I ran MACE-MPA-0+D3(BJ) calculations in MACE for 8 crystals that contain phosphorus, and the table gives their elastic constant C33, longitudinal speed of sound, elastic constant C12 and Young's modulus.

```
crystal           C33 (GPa)  longitudinal speed of sound (km/s)  C12 (GPa)  Young's modulus (GPa)
NbP (I4_1md)         350.86                               7.860     199.51                 316.65
Al2AsP (R3m)         168.34                               6.877      69.64                 101.06
Al5As3P2 (R3m)       166.70                               6.651      67.65                  98.86
Ga2AsP (R3m)         149.16                               5.337      53.99                 104.37
InPO4 (I4_1/amd)     436.10                               6.843      50.80                 165.13
Al3AsP2 (I-4m2)      132.81                               7.323      49.33                 108.76
In2AsP (R3m)         111.55                               4.344      48.94                  63.41
Al4As3PO16 (I-4)      49.44                               4.112       1.44                  42.42
```

Crystals with a higher Young's modulus mostly have a higher longitudinal speed of sound as well. Against this trend, Ga2AsP has a longitudinal speed of sound of 5.337 km/s, which is lower than the 6.877 km/s of Al2AsP, although its Young's modulus of 104.37 GPa is higher than the 101.06 GPa of Al2AsP. At the top of the longitudinal speed of sound range is NbP with 7.860 km/s, and at the bottom is Al4As3PO16 with 4.112 km/s. Along Al2AsP 6.877 km/s, Ga2AsP 5.337 km/s, In2AsP 4.344 km/s, where one element moves down its group, the longitudinal speed of sound falls step by step.